**Single layers: minimum direct gap and effective electron mass**

I ran PBEsol calculations in FLEUR MaX-R8.1 for 11 single layers. The table gives the resulting minimum direct gap and effective electron mass for each of them. All calculations start from structures relaxed with another method, PBE.

| crystal | minimum direct gap (eV) | electron mass (mₑ) |
|---|---|---|
| BN | 4.620 | 0.93 |
| HfS2 | 1.986 | 0.42 |
| YSnSbTe4 | 0.601 | 0.22 |
| ScSnSbTe4 | 0.604 | 0.19 |
| LaSnSbTe4 | 0.684 | 0.31 |
| Sb2Te3 | 0.909 | 0.09 |
| ZnCdBr4 | 3.229 | 0.34 |
| CdF2 | 3.796 | 0.56 |
| CdCl2 | 3.794 | 0.47 |
| ZrHf2TiS8 | 0.642 | 0.53 |
| ZnCl2 | 4.398 | 0.43 |

On the whole, effective electron mass rises with minimum direct gap in this table, though not in every case. Compare ZnCdBr4 with ZrHf2TiS8: with minimum direct gap values of 3.229 eV and 0.642 eV, the minimum direct gap of ZnCdBr4 is larger. Its effective electron mass, however, is smaller, at 0.34 mₑ against 0.53 mₑ.